The following table gives the effective electron mass and effective hole mass for 14 crystals that contain sulfur. The values are results of r2SCAN+rVV10 calculations run in VASP 6.6.1. All calculations used structures that had previously been relaxed with PBE+D3(BJ). Mean atomic masses are also listed. They follow from the formula of each crystal rather than from the calculations.

| crystal | mean atomic mass (u) | electron mass (mₑ) | hole mass (mₑ) |
|---|---|---|---|
| BiSbTe2S (R3m) | 123.6 | 0.2 | 0.107 |
| In6Se5S (Cm) | 93.0 | 0.1 | 0.203 |
| In4Se3S (P3m1) | 91.0 | 0.1 | 0.216 |
| In4Se3S (Cm) | 91.0 | 0.1 | 0.217 |
| In2SeS (P-6m2) | 85.2 | 0.1 | 0.252 |
| Ga4TeSeS2 (P3m1) | 68.7 | 0.2 | 0.274 |
| Sn2SeS3 (P3m1) | 68.8 | 0.3 | 0.594 |
| Zn2SO4 (P2/c) | 32.4 | 0.4 | 0.694 |
| SnSeS (P-3m1) | 76.6 | 0.3 | 0.734 |
| MoSeS (P6_3mc) | 69.0 | 0.5 | 0.744 |
| Sn4Se3S5 (P3m1) | 72.7 | 0.6 | 0.756 |
| ZrPtS4 (C2/m) | 69.1 | 0.4 | 0.855 |
| Pt2SeS3 (P3m1) | 94.2 | 0.3 | 1.084 |
| PtSn2SeS5 (P3m1) | 74.6 | 0.4 | 1.127 |

The effective hole mass and the effective electron mass show a broad tendency to go together. Crystals with a larger effective hole mass mostly also have a larger effective electron mass. A counterexample is provided by In4Se3S (Cm) and BiSbTe2S. The former has the larger effective hole mass, 0.217 mₑ as opposed to 0.107 mₑ, but the smaller effective electron mass, 0.1 mₑ as opposed to 0.2 mₑ. Another case of this kind concerns Pt2SeS3 and Zn2SO4. The effective hole mass of Pt2SeS3, at 1.084 mₑ, is larger than the 0.694 mₑ found for Zn2SO4. Nevertheless, its effective electron mass is smaller, with 0.3 mₑ compared with 0.4 mₑ. Among the entries, PtSn2SeS5 has the largest effective hole mass, at 1.127 mₑ, and BiSbTe2S has the smallest effective hole mass, at 0.107 mₑ.

Whether all of these crystals can actually be made is not addressed by calculations of this kind. Several exist only on paper.